Listed here are 15 crystals that contain vanadium together with their degree of spin polarisation near the Fermi level, density of states near the Fermi level and net spin moment per atom, which were computed with PBE using CP2K. Each structure entered these calculations after a prior relaxation with PBEsol.

```
crystal    structure  degree of spin polarisation (%)  DOS within 0.2 eV of the Fermi level (states/eV per atom)  net moment per atom (μB)
Zr2VMo2N5        R3m                                3                                                       0.50                       0.1
TaVSe5          I4mm                               24                                                       0.58                       0.1
Ba2VSiS6       P-3m1                               98                                                       0.36                       0.1
Sr2VSnS6       P-3m1                               93                                                       0.33                       0.1
VPb2BiO6      P4/mmm                               47                                                       0.10                       0.1
VAlHN2         P-6m2                               27                                                       0.19                       0.1
V2CoNiSi2        R3m                               71                                                       0.88                       0.2
V2NiIrSi2        R3m                               88                                                       0.77                       0.2
TiVO4          I-4m2                               95                                                       0.50                       0.2
VSi3           Pm-3n                               62                                                       0.52                       0.3
V2NiPtSi2        R3m                               95                                                       0.87                       0.3
VAlSe3           R32                               99                                                       0.53                       0.4
Li3VTe4        Pm-3m                               78                                                       0.91                       0.5
VGa3           Pm-3n                               32                                                       0.84                       0.6
VPb3           Pm-3n                               20                                                       0.79                       0.8
```

Across these entries, the degree of spin polarisation near the Fermi level does not follow the net spin moment per atom in any recognizable way. At one end of the range stands VAlSe3, whose degree of spin polarisation near the Fermi level of 99 % is the highest in the table, and at the other end Zr2VMo2N5, with 3 %.

Some of the crystals considered here exist only on paper, and calculations of this kind cannot tell whether all of them can be made.